Calculated values of the defect formation energy, maximum shift of a host atom and outward shift of the neighbours follow for 9 point defects in crystals that contain aluminium. The method is SevenNet-0, and the program is SevenNet 0.13.0.

```
crystal     crystal structure                                                     defect  defect formation energy (eV)  max. shift of a host atom (Å)  mean outward shift of neighbours (Å)
GaAlP2                    R3m                        Al-on-Ga antisite, cell of 28 atoms                         -0.46                            0.0                                 -0.01
HfNb3Al2C2               P3m1       Al vacancy (next to 6 Al and 6 Nb), cell of 31 atoms                          2.33                            0.0                                  0.01
Sc2AlN3                I4/mmm                        Al-on-Sc antisite, cell of 30 atoms                          1.61                            0.1                                 -0.06
Li2AlAuAs2                R3m                 Li vacancy (4-fold site), cell of 23 atoms                          0.91                            0.2                                 -0.18
NbAl6W                 P4/mmm  Al vacancy (next to 8 Al, 2 Nb and 2 W), cell of 31 atoms                          1.24                            0.2                                 -0.05
Al4BSbAs4                Imm2                 Al vacancy (site 2 of 4), cell of 29 atoms                          1.09                            0.3                                 -0.27
MgAl2                    Cmcm                               Mg vacancy, cell of 35 atoms                          0.43                            0.5                                 -0.09
AlGaCu2S4               P-3m1                               Al vacancy, cell of 31 atoms                          3.87                            0.5                                  0.06
Sc2AlBiO6                  R3                 Sc vacancy (site 1 of 2), cell of 39 atoms                          9.29                            0.6                                  0.19
```

In the table, the Sc vacancy in Sc2AlBiO6 has the largest outward shift of the neighbours, at 0.19 Å, and the Al vacancy in Al4BSbAs4 has the smallest outward shift of the neighbours, at -0.27 Å. Crystals with a higher defect formation energy mostly have a larger outward shift of the neighbours as well. An exception: the Al vacancy in Al4BSbAs4, with a higher defect formation energy than the Al-on-Ga antisite in GaAlP2 (1.09 eV against -0.46 eV), has an outward shift of the neighbours of -0.27 Å, which is smaller than the -0.01 Å of the Al-on-Ga antisite in GaAlP2. Defect energies are for neutral defects, with atoms exchanged with the pure elements.